Computed change in volume per atom and substitution energy for selected point defects in crystals that contain magnesium

In the table, 20 point defects in crystals that contain magnesium appear with their change in volume per atom and substitution energy. Each value was calculated with r2SCAN in VASP.

\begin{tabular}{lrrrr}
\hline
crystal & crystal structure & defect & change in volume (\%) & substitution energy (eV) \\
\hline
MgSnSb2 & R3m & B-doped, cell of 28 atoms & -4.37 & 2.167 \\
Mg2SnSe3 & Immm & Ga-doped, cell of 30 atoms & -2.15 & 0.001 \\
Mg2BeCd2Te5 & R3m & As-doped, cell of 30 atoms & -1.86 & 1.811 \\
CaMg3 & Fm-3m & Zn-doped, cell of 32 atoms & -1.70 & 0.261 \\
Mg3ZnO4 & Pm-3m & Li-doped, cell of 32 atoms & -1.39 & -0.026 \\
LaMg2 & cubic Laves & Cd-doped, cell of 24 atoms & -0.99 & -0.522 \\
MgSe & wurtzite & S-doped, cell of 36 atoms & -0.82 & -0.330 \\
MgSiAs2 & I-42d & P-doped, cell of 32 atoms & -0.76 & -0.169 \\
MgCdS2 & R-3m & Ga-doped, cell of 28 atoms & -0.75 & 1.110 \\
SrMg2Sb2 & P-3m1 & Ag-doped, cell of 30 atoms & -0.64 & 1.611 \\
CaMg2Bi2 & P-3m1 & Te-doped, cell of 30 atoms & 0.06 & -0.085 \\
MgGeP2 & I-42d & Al-doped, cell of 32 atoms & 0.19 & -0.057 \\
Li2Mg2BiAs & P-4m2 & Cd-doped, cell of 24 atoms & 0.58 & 0.766 \\
Mg2Zn4Se3S3 & P3m1 & Al-doped, cell of 36 atoms & 1.18 & 1.167 \\
MgCdHgS3 & P3m1 & In-doped, cell of 24 atoms & 1.30 & -0.399 \\
MgZnO2 & Pm & H-doped, cell of 32 atoms & 1.67 & 6.279 \\
MgO2 & Pa-3 & B-doped, cell of 48 atoms & 1.88 & 3.653 \\
MgZnSe2 & I-42d & Sb-doped, cell of 32 atoms & 2.48 & 4.796 \\
MgCuSi & P-62m & Sn-doped, cell of 27 atoms & 2.79 & 0.174 \\
MgZn2O3 & P3m1 & Y-doped, cell of 36 atoms & 3.28 & -0.186 \\
\hline
\end{tabular}

Comparing the columns for change in volume per atom and substitution energy revealed no clear tendency in either direction. Taking only the 5 crystals that contain zinc, we obtained a mean change in volume per atom of 1.44 %, compared with -0.48 % for all others. The defects were neutral, and their energies were for atoms exchanged with the pure elements.